Computed minimum direct gaps for a set of crystals that contain silicon

Using VASP with r2SCAN+D3(BJ), I calculated the minimum direct gaps of 13 crystals that contain silicon, and these are the values. All structures come from an earlier relaxation with PBEsol. The mean atomic mass is not a calculated result but follows from the formula.

```
crystal     structure  minimum direct gap (eV)  mean atomic mass (u)
Si3N4          P6_3/m                    5.141                  20.0
SiGeSn2           R3m                    0.249                  84.5
Si3As4           P31c                    0.462                  54.8
SiO2               Cc                    6.237                  20.0
Si3P4            P31c                    1.057                  29.7
SiO2           rutile                    6.307                  20.0
ZnSiH2O4           Pm                    4.281                  19.9
Si2PbC3          P3m1                    1.407                  49.9
SiO2           C222_1                    6.197                  20.0
ZnCu2SiTe4      I-42m                    0.598                  91.4
SiGeO4         P6_3mc                    4.773                  27.5
SiGeO4           P2_1                    4.873                  27.5
SiO2           P6_222                    6.399                  20.0
```

Most crystals with a higher mean atomic mass have a smaller minimum direct gap. Compared with ZnSiH2O4, Si3N4 has a higher mean atomic mass (20.0 u against 19.9 u) and still a minimum direct gap that is larger (5.141 eV against 4.281 eV).